Calculated density of states near the Fermi level, density and volume per atom of crystals of space group P-6m2 that contain tellurium

The following table reports calculated density of states near the Fermi level, density and volume per atom for 7 crystals of space group P-6m2 that contain tellurium, obtained with rev-vdW-DF2 in VASP 6.6.1. The column for the mean atomic mass contains values derived from the chemical formulae, not from the calculations.

| crystal | mean atomic mass (u) | DOS within 0.2 eV of the Fermi level (states/eV per atom) | density (g/cm³) | volume per atom (Å³) |
|---|---|---|---|---|
| CdSnTe2 | 122 | 0.22 | 5.2 | 38.70 |
| HfMoTe4 | 131 | 0.30 | 7.9 | 27.46 |
| HfTeS | 113 | 0.50 | 7.4 | 25.31 |
| HfMoTe2S2 | 99 | 0.54 | 7.4 | 22.09 |
| TiTeSe | 85 | 0.60 | 5.8 | 24.38 |
| NbReTe4 | 132 | 0.82 | 8.4 | 25.92 |
| ScNbTe2Se2 | 92 | 1.01 | 5.9 | 25.70 |

Of all entries, the volume per atom is largest for CdSnTe2, at 38.70 Å³, and smallest for HfMoTe2S2, at 22.09 Å³. The mean atomic mass and the volume per atom are positively correlated: where the mean atomic mass is higher, the volume per atom is usually larger too. Comparing NbReTe4 and CdSnTe2 shows a deviation from this behaviour, since NbReTe4 combines a higher mean atomic mass (132 u against 122 u) with a volume per atom that is smaller (25.92 Å³ against 38.70 Å³).